### Minimum direct gap and electron affinity for a set of single layers that contain chlorine

The table below gives calculated values of the minimum direct gap and electron affinity for 6 single layers that contain chlorine. All calculations used LDA as implemented in Quantum ESPRESSO 7.5. The crystal structures used here had previously been relaxed with r2SCAN+D3(BJ).

| crystal | minimum direct gap (eV) | electron affinity (eV) |
|---|---|---|
| ZrNCl | 2.08 | 5.023 |
| BiClO | 3.36 | 5.016 |
| ScCl3 | 3.72 | 4.602 |
| CdCl2 | 3.72 | 4.398 |
| YCl3 | 4.83 | 3.687 |
| AlCl3 | 5.38 | 2.690 |

A larger electron affinity mostly goes together with a smaller minimum direct gap. The electron affinity ranges from 2.690 eV for AlCl3 to 5.023 eV for ZrNCl.